For each of 12 crystals that contain zinc, the mean nearest-neighbour distance and formation energy were calculated with PBEsol+D3(BJ) in GPAW and entered in the table below.

| crystal | mean nearest-neighbour distance (Å) | formation energy (eV/atom) |
|---|---|---|
| ZnGeN2 (R3m) | 1.8710 | -0.174 |
| Li2ZnGeO4 (C2/m) | 1.9653 | -1.914 |
| MgZnF4 (Cmmm) | 1.9910 | -2.903 |
| ZnSiAsP (P3m1) | 2.2680 | -0.110 |
| ZnGa2S4 (P-42m) | 2.2967 | -0.835 |
| Zn3BeSe4 (P3m1) | 2.3362 | -0.612 |
| ZnPbAsP (P3m1) | 2.4497 | 0.114 |
| ZnSnAs2 (I-42d) | 2.4656 | -0.102 |
| MgZnSe2 (P-6m2) | 2.4900 | -0.769 |
| CaZn5 (P6/mmm) | 2.6150 | -0.235 |
| ZnPbS2 (R-3m) | 2.6194 | -0.609 |
| SrZn5 (P6/mmm) | 2.6588 | -0.206 |

As far as this table goes, the formation energy does not follow the mean nearest-neighbour distance in any clear way. For the 3 crystals that contain arsenic, the mean formation energy comes to -0.033 eV/atom. The remaining crystals average -0.917 eV/atom. ZnPbAsP shows the highest formation energy in the table (0.114 eV/atom), MgZnF4 the lowest (-2.903 eV/atom).